### Table of computed volume per atom and density for crystals that contain aluminium

Below we give the volume per atom and density for 12 crystals that contain aluminium, as calculated with GFN1-xTB in tblite 0.8.0. We obtain the mean atomic mass from the chemical formula, not from the calculations.

```
crystal	structure	volume per atom (Å³)	mean atomic mass (u)	density (g/cm³)
AlB4AsN4	Cm	12.445	20.1	2.7
AlB3P4	Cm	14.254	22.9	2.7
Al4AsP3	Pm-3m	16.954	34.5	3.4
Al2InP3	I-4m2	23.086	43.6	3.1
Al3GaAs3P	Cm	21.990	50.8	3.8
Al6GaAs6P	Imm2	21.908	50.9	3.9
Al4BiP3	Amm2	24.860	51.2	3.4
Al2In3P5	Cm	24.458	55.3	3.8
Al2GaInAs2P2	P3m1	22.750	56.3	4.1
Al4Ga2InAs6P	Cm	22.634	60.2	4.4
GaAlAs2	C2	22.819	61.6	4.5
GaAlAs2	P4/mmm	17.929	61.6	5.7
```

A higher mean atomic mass mostly goes with a higher density in this set. One exception is Al4BiP3: its mean atomic mass is higher than that of Al3GaAs3P (51.2 u against 50.8 u), yet its density is lower (3.4 g/cm³ against 3.8 g/cm³). The lower density of Al4BiP3 compared with Al3GaAs3P, despite its heavier atoms, follows from the room those atoms take up: the volume per atom is 24.860 Å³ for Al4BiP3 and 21.990 Å³ for Al3GaAs3P. Density is mean atomic mass over volume per atom. Averaged over the 6 crystals that contain gallium, the density is 4.4 g/cm³. The other crystals give a mean of 3.2 g/cm³.